Below are 12 crystals of space group P-3m1. For each, the formation energy, mean nearest-neighbour distance and density of states near the Fermi level are given. The values come from LDA calculations in VASP.

```
crystal   formation energy (eV/atom)  mean nearest-neighbour distance (Å)  DOS within 0.2 eV of the Fermi level (states/eV per atom)
InAuSn2                       -0.099                                2.842                                                        0.4
In3Rh2                        -0.380                                2.687                                                        0.6
Pt3Si2                        -0.549                                2.447                                                        0.4
Ge2P2Te                        0.097                                2.423                                                        0.4
Al3Ni2                        -0.665                                2.399                                                        0.3
Ta3SiB2                       -0.488                                2.301                                                        0.4
Co2PtSi6                      -0.577                                2.281                                                        0.2
Be2CuAs2                       0.056                                2.273                                                        0.3
Zr2MoN3                       -1.626                                2.207                                                        0.5
HfNb2N3                       -1.613                                2.200                                                        0.4
NbMoN2                        -1.058                                2.160                                                        0.4
TiNb2N3                       -1.590                                2.146                                                        0.4
```

The mean nearest-neighbour distance ranges from 2.146 Å for TiNb2N3 to 2.842 Å for InAuSn2. As a rule, the mean nearest-neighbour distance is larger where the formation energy is higher. The rule is not strict. Not every pair fits. For Be2CuAs2 the formation energy is 0.056 eV/atom and the mean nearest-neighbour distance is 2.273 Å. For Pt3Si2 they are -0.549 eV/atom and 2.447 Å. The mean nearest-neighbour distance of Be2CuAs2 is smaller, although its formation energy is higher.